# Computed gap between filled and empty levels and maximum atomic spin moment of selected point defects in crystals that contain tungsten

For 10 point defects in crystals that contain tungsten, the table lists gap between filled and empty levels and maximum atomic spin moment as calculated at the r2SCAN level in GPAW.

<table>
<tr><th>crystal</th><th>crystal structure</th><th>defect</th><th>gap between filled and empty levels (eV)</th><th>max. spin moment of an atom (μB)</th></tr>
<tr><td>Sr2NiWO6</td><td>I4/m</td><td>8.33% N</td><td>0.000</td><td>1.522</td></tr>
<tr><td>WTe2</td><td>–</td><td>12.5% Sb, sheet</td><td>0.000</td><td>0.132</td></tr>
<tr><td>WTeSe</td><td>–</td><td>W-on-Se antisite, sheet, cell of 36 atoms</td><td>0.000</td><td>1.011</td></tr>
<tr><td>SrWO4</td><td>I4_1/a</td><td>Ta-doped, cell of 24 atoms</td><td>0.000</td><td>0.152</td></tr>
<tr><td>CaWO4</td><td>I4_1/a</td><td>V-doped, cell of 24 atoms</td><td>0.000</td><td>0.148</td></tr>
<tr><td>Cu2WS4</td><td>–</td><td>6.25% As, sheet</td><td>0.413</td><td>0.194</td></tr>
<tr><td>Ca3WO6</td><td>P2_1/c</td><td>8.33% Cl</td><td>0.443</td><td>0.647</td></tr>
<tr><td>W2Mo2Se3S5</td><td>–</td><td>16.7% I, sheet</td><td>0.582</td><td>0.708</td></tr>
<tr><td>WSnO4</td><td>P2_13</td><td>In-doped, cell of 24 atoms</td><td>1.002</td><td>0.304</td></tr>
<tr><td>BaWO4</td><td>I4_1/a</td><td>Cl-doped, cell of 24 atoms</td><td>1.358</td><td>0.664</td></tr>
</table>

I see no clear relation between maximum atomic spin moment and gap between filled and empty levels in this table.